A table of maximum atomic spin moment and gap between filled and empty levels for point defects in crystals that contain potassium

For 17 point defects in crystals that contain potassium we list here the maximum atomic spin moment and gap between filled and empty levels, which were obtained from calculations with HSE06@PBE, carried out in GPAW. The geometries on which these values rest were obtained earlier by relaxation with PBEsol.

| crystal | crystal structure | defect | max. spin moment of an atom (μB) | gap between filled and empty levels (eV) |
|---|---|---|---|---|
| RbKMg2F6 | P4/mmm | F vacancy (site 1 of 3), cell of 29 atoms | 0.04 | 1.42 |
| KNaI2 | R-3m | Te-doped, cell of 28 atoms | 0.32 | 1.14 |
| KMgP | Cmme | H interstitial, −4.5% biaxial strain in the (110) plane, cell of 25 atoms | 0.08 | 0.79 |
| K2Se | I4/mmm | P-doped, +1.5% biaxial strain in the (001) plane, cell of 24 atoms | 0.26 | 1.26 |
| K3BiO3 | P2_13 | Pb-doped, cell of 28 atoms | 0.13 | 1.40 |
| KLuF4 | R-3m | Lu vacancy, cell of 23 atoms | 0.42 | 3.58 |
| KI | Immm | 6.25% Te, −2.25% biaxial strain in the (110) plane | 0.33 | 1.20 |
| K2PdCl4 | P4/mmm | Sb-doped, cell of 28 atoms | 0.30 | 1.53 |
| KCl | Immm | Cl vacancy, −1% biaxial strain in the (110) plane, cell of 31 atoms | 0.01 | 0.67 |
| KAlSiO4 | P6_3 | Al interstitial, cell of 43 atoms | 0.26 | 2.28 |
| K2SnBr6 | P2_1/c | 4.17% Se | 0.33 | 1.72 |
| K2BrCl | P4/mmm | Br vacancy, cell of 31 atoms | 0.01 | 0.68 |
| K9Te3H2F | P-3m1 | Cl-doped, cell of 30 atoms | 0.02 | 0.99 |
| K3Na3B2S6 | P-1 | Sb-doped, cell of 28 atoms | 0.27 | 1.24 |
| K3NaS2O8 | P-3m1 | S vacancy, cell of 27 atoms | 1.01 | 3.22 |
| K2PtCl6 | Fm-3m | Cl vacancy, cell of 35 atoms | 0.46 | 1.84 |
| KNbO3 | Amm2 | Nb vacancy, −1% biaxial strain in the (100) plane, cell of 29 atoms | 0.24 | 2.69 |

Comparing the maximum atomic spin moment with the gap between filled and empty levels, one finds that the two mostly rise together, a larger maximum atomic spin moment going with a larger gap between filled and empty levels in most of the table. A departure from this tendency is seen for KI with 6.25% Te and the Nb vacancy in KNbO3. Of the two, KI with 6.25% Te has the larger maximum atomic spin moment, 0.33 μB compared with 0.24 μB, whereas its gap between filled and empty levels, 1.20 eV, is smaller than the 2.69 eV of the Nb vacancy in KNbO3.